For 11 crystals of two elements we have calculated the maximum zone-centre phonon frequency without LO shift and volume per atom with MACE-MPA-0, using MACE, and the results are collected in the following table. We should add that the mean atomic mass does not come from the calculations, since it is fixed by the chemical formula alone.

```
crystal   structure  max. phonon at Γ, no LO shift (cm⁻¹)  volume per atom (Å³)  mean atomic mass (u)
VH        rock salt                                953.07                   7.9                    26
Ta6Cr7         R-3m                                282.47                  14.8                   112
TiCu        WC type                                226.19                  14.5                    56
Mg3Sn    Cu3Au type                                215.50                  22.5                    48
TiPd3    Cu3Au type                                215.37                  15.1                    92
TaGe      rock salt                                193.50                  17.9                   127
TaRu3    Cu3Au type                                154.11                  15.0                   121
Pt2Mo        I4/mmm                                151.88                  15.9                   162
Au5Sn           R32                                120.20                  19.0                   184
AuPb4          Ccce                                 95.43                  30.2                   205
SnBi5         P-62m                                 61.58                  31.2                   194
```

- In the table, VH has the highest maximum zone-centre phonon frequency without LO shift and SnBi5 the lowest, with values of 953.07 cm⁻¹ and 61.58 cm⁻¹ respectively.
- In most cases, a crystal with a higher maximum zone-centre phonon frequency without LO shift has a lower mean atomic mass, though this should be read as a tendency rather than a strict rule.
- The tendency does not hold for Ta6Cr7 and Mg3Sn. With a higher maximum zone-centre phonon frequency without LO shift (282.47 cm⁻¹ against 215.50 cm⁻¹), Ta6Cr7 still has a higher mean atomic mass (112 u against 48 u).